### Calculated band gaps of crystals that contain niobium

For 6 crystals that contain niobium, the band gaps were determined by calculation. The method was r2SCAN and the code was VASP. The calculations employ structures relaxed in advance with PBEsol. The mean atomic mass requires no calculation, as it is fixed by the chemical formula.

| crystal | band gap (eV) | mean atomic mass (u) |
|---|---|---|
| Li2NbAsO6 (R3) | 3.475 | 28 |
| Y3NbO7 (Cmcm) | 3.262 | 43 |
| NbVO5 (Pm) | 1.206 | 32 |
| Hf2NbWO8 (Pm) | 0.000 | 63 |
| Nb2NO (R-3m) | 0.000 | 54 |
| Nb2CN (R-3m) | 0.000 | 53 |

In broad terms, the mean atomic mass tends to be lower where the band gap is larger. Comparing Y3NbO7 with NbVO5 illustrates a departure from the trend. With a band gap of 3.262 eV against 1.206 eV, Y3NbO7 might be expected to follow the pattern, yet its mean atomic mass of 43 u is higher than the 32 u found for NbVO5.